# Density and volume per atom of crystals that contain germanium

The table holds 6 crystals that contain germanium. It lists their density and volume per atom. VASP 6.6.1 was used to compute these with PBE. The mean atomic mass is a property of the formula. The calculations do not produce it.

```
crystal      structure  density (g/cm³)  volume per atom (Å³)  mean atomic mass (u)
Mn3GeO4          P-43m              3.1                  20.1                    38
Ga2Ge      cubic Laves              5.9                  19.8                    71
Li3Ge2           P-3m1              2.8                  20.0                    33
Ag2GeSe4C         I222              5.7                  22.5                    77
RhGe2           P6/mmm              8.3                  16.4                    83
GeSe5               P4              3.4                  38.2                    78
```

RhGe2 has the highest density in the table, at 8.3 g/cm³. Li3Ge2 has the lowest, at 2.8 g/cm³. Crystals with a higher density mostly have a higher mean atomic mass as well. This is a tendency, not a strict rule. Ga2Ge and GeSe5 go against this tendency. Ga2Ge has the higher density, 5.9 g/cm³ against 3.4 g/cm³. Yet its mean atomic mass is lower, 71 u against 78 u. The heavier atoms of GeSe5 would raise its density. The larger volume per atom lowers it more. That volume is 38.2 Å³, compared with 19.8 Å³ for Ga2Ge. Since density is mean atomic mass over volume per atom, GeSe5 ends up less dense than Ga2Ge.